Volume per atom, effective electron mass and formation energy in a set of crystals that contain sulfur

This table holds calculated volume per atom, effective electron mass and formation energy for 17 crystals that contain sulfur. The method was PBE, run in VASP.

| crystal | structure | volume per atom (Å³) | electron mass (mₑ) | formation energy (eV/atom) |
|---|---|---|---|---|
| RbK3SeS4 | R3m | 32.52 | 1.977 | -0.676 |
| Mo2TeSO12 | I4mm | 15.54 | 1.471 | -1.204 |
| K6SO5 | P31m | 20.90 | 0.732 | -1.042 |
| Tl2SnAs2S6 | P-3 | 27.02 | 0.505 | -0.307 |
| Pb2SeS | P-4m2 | 38.79 | 0.462 | -0.377 |
| Y2CdS4 | I-42d | 24.69 | 0.409 | -1.629 |
| Cd2SeSO8 | Amm2 | 14.54 | 0.405 | -1.111 |
| Cd2PbSe2S | Imm2 | 31.89 | 0.382 | -0.527 |
| Mg4TeSeS2 | P3m1 | 26.55 | 0.225 | -1.208 |
| Na4SeS | Amm2 | 22.15 | 0.199 | -0.969 |
| MgZn2CdS4 | Pm | 22.25 | 0.184 | -0.904 |
| MgZn3CdS5 | R3m | 21.90 | 0.174 | -0.871 |
| MgZn2Cd3S6 | P3m1 | 23.55 | 0.164 | -0.797 |
| Zn6Cd2Te2SeS5 | Cmm2 | 24.23 | 0.110 | -0.628 |
| Zn4Te2SeS | Pmm2 | 25.55 | 0.095 | -0.566 |
| Cd3TeSeS | Cm | 30.47 | 0.063 | -0.555 |
| ZnCd4Te2Se2S | Cm | 29.95 | 0.059 | -0.547 |

- Here volume per atom and formation energy mostly rise together. A larger volume per atom usually comes with a higher formation energy.
- Mg4TeSeS2 and MgZn3CdS5 break the pattern. With 26.55 Å³ against 21.90 Å³, Mg4TeSeS2 has the larger volume per atom. Its formation energy of -1.208 eV/atom is lower than the -0.871 eV/atom of MgZn3CdS5.
- Y2CdS4 has a volume per atom of 24.69 Å³, and Zn6Cd2Te2SeS5 one of 24.23 Å³. That is nearly the same. Yet the formation energy is -1.629 eV/atom for Y2CdS4 and -0.628 eV/atom for Zn6Cd2Te2SeS5.
- The mean formation energy is -1.119 eV/atom for the 3 crystals that contain oxygen, and -0.754 eV/atom for the rest.
- Of all the crystals here, Tl2SnAs2S6 has the highest formation energy: -0.307 eV/atom. At the other end sits Y2CdS4, with -1.629 eV/atom.